## Maximum shift of a host atom, defect formation energy, density of states near the Fermi level and outward shift of the neighbours for point defects in crystals that contain titanium: calculated values

Here we have 10 point defects in crystals that contain titanium. Their maximum shift of a host atom, defect formation energy, density of states near the Fermi level and outward shift of the neighbours were computed with PBEsol, using the unnamed plane-wave code.

| crystal | crystal structure | defect | max. shift of a host atom (Å) | defect formation energy (eV) | DOS within 0.4 eV of the Fermi level (states/eV per atom) | mean outward shift of neighbours (Å) |
|---|---|---|---|---|---|---|
| Ti3SeS5 | – | S vacancy (site 2 of 5), sheet, cell of 26 atoms | 0.318 | 2.06 | 0.4 | 0.306 |
| ZrHfTiN3 | Imm2 | Ti vacancy, cell of 29 atoms | 0.157 | 2.69 | 0.3 | 0.119 |
| Ti2CN | R-3m | C vacancy, cell of 27 atoms | 0.108 | 0.81 | 0.3 | 0.105 |
| Ti2VCN2 | P3m1 | N vacancy (next to 3 Ti and 3 V), cell of 23 atoms | 0.084 | 1.89 | 0.4 | 0.059 |
| ZrTiN2 | P4/mmm | N vacancy (next to 2 Ti and 4 Zr), cell of 31 atoms | 0.114 | 3.34 | 0.4 | 0.055 |
| TiNbCN | P-6m2 | Nb vacancy (next to 5 C), cell of 35 atoms | 0.065 | 4.89 | 0.4 | 0.022 |
| HfTiSiGe | Pm | Ti-on-Ge antisite (next to 4 Hf, 2 Si and 3 Ti), cell of 32 atoms | 0.079 | 2.43 | 0.5 | 0.015 |
| Ti4Al5Ag | P4/mmm | Ti vacancy (site 2 of 2), cell of 39 atoms | 0.104 | 1.86 | 0.7 | -0.036 |
| TiAl2Ag | P4/mmm | Ag vacancy, cell of 31 atoms | 0.053 | 0.66 | 0.5 | -0.050 |
| Ti5Ge3 | P6_3/mcm | Ti vacancy (8-fold site), cell of 31 atoms | 0.095 | 1.31 | 0.8 | -0.064 |

Looking at the maximum shift of a host atom, the S vacancy in Ti3SeS5 sits at the top with 0.318 Å, while the Ag vacancy in TiAl2Ag is at the bottom with 0.053 Å. There is a clear tendency in the table for a larger outward shift of the neighbours to come with a larger maximum shift of a host atom. The tendency does not hold for the Nb vacancy in TiNbCN compared with the Ti vacancy in Ti5Ge3. Although the outward shift of the neighbours of the Nb vacancy in TiNbCN is larger, at 0.022 Å against -0.064 Å, its maximum shift of a host atom of 0.065 Å is smaller than the 0.095 Å of the Ti vacancy in Ti5Ge3.

Defect energies here are for neutral defects, with atoms taken from or given to the pure elements.